For 8 crystals of space group Pm that contain phosphorus, the Young's modulus, density and transverse speed of sound were calculated with PBEsol, using VASP, and are listed below.

\begin{tabular}{lrrr}
\hline
crystal & Young's modulus (GPa) & density (g/cm³) & transverse speed of sound (km/s) \\
\hline
AlGa2BP2N2 & 198 & 4.135 & 4.36 \\
Ga4AsP3 & 124 & 4.484 & 3.34 \\
AlGa2InAsP3 & 107 & 4.223 & 3.16 \\
Al8As5P3 & 106 & 3.229 & 3.59 \\
Ga2In2SbAsP2 & 83 & 5.142 & 2.51 \\
Al2In2SbP3 & 81 & 4.161 & 2.74 \\
AlGa2InSb3P & 70 & 5.041 & 2.33 \\
In3SbAsP & 65 & 5.413 & 2.16 \\
\hline
\end{tabular}

The density ranges from 3.229 g/cm³ for Al8As5P3 to 5.413 g/cm³ for In3SbAsP. As a tendency, the crystals with the higher densities have the lower transverse speeds of sound.

Compared with Al2In2SbP3, Ga4AsP3 has a higher density (4.484 g/cm³ against 4.161 g/cm³) but a transverse speed of sound that is higher (3.34 km/s against 2.74 km/s). This pair runs against the tendency. AlGa2BP2N2 and Al2In2SbP3 have nearly the same density (4.135 g/cm³ and 4.161 g/cm³) but clearly different transverse speeds of sound (4.36 km/s and 2.74 km/s). Averaged over the 4 crystals that contain antimony, the density is 4.939 g/cm³. For the remaining crystals it is 4.018 g/cm³.